For this exercise we calculated the maximum zone-centre phonon frequency without LO shift and minimum optical phonon frequency of 14 crystals of space group P-6m2 that contain sulfur with MACE-MPA-0, using MACE 0.3.16, and collected the results in the table.

```
crystal,"max. phonon at Γ, no LO shift (cm⁻¹)",min. optical phonon at Γ (cm⁻¹)
Ca2SeS,203.2,94
LiScS2,270.5,94
Na6CS,301.9,54
SrLa3As3S,245.7,48
InSbS2,280.1,-31
Cu3SeS2,321.9,-34
Y2Se2S,365.3,-51
In6SiS,268.3,-55
La2Se2S,312.0,-65
CoPtSeS,209.9,-65
Sc2Se2S,391.8,-72
Sc2ZrS2N2,585.8,-107
Sc2GaInS6,384.5,-150
In6CS,568.8,-159
```

Consider Sc2Se2S -72 cm⁻¹, Y2Se2S -51 cm⁻¹, La2Se2S -65 cm⁻¹. Only one element changes, down a group, and the minimum optical phonon frequency goes up at some steps and down at others. Crystals with a higher minimum optical phonon frequency mostly have a lower maximum zone-centre phonon frequency without LO shift, although this is a tendency rather than a strict rule. The tendency does not hold for Na6CS and CoPtSeS. The minimum optical phonon frequency of Na6CS is higher, 54 cm⁻¹ against -65 cm⁻¹, but its maximum zone-centre phonon frequency without LO shift, 301.9 cm⁻¹, is higher than that of CoPtSeS, 209.9 cm⁻¹. Among the crystals that contain indium, 4 in number, the minimum optical phonon frequency averages -99 cm⁻¹. The other crystals average -10 cm⁻¹.

The phonon frequencies listed here include negative numbers. These should be read as imaginary frequencies, which mean that this form of the structure is not stable.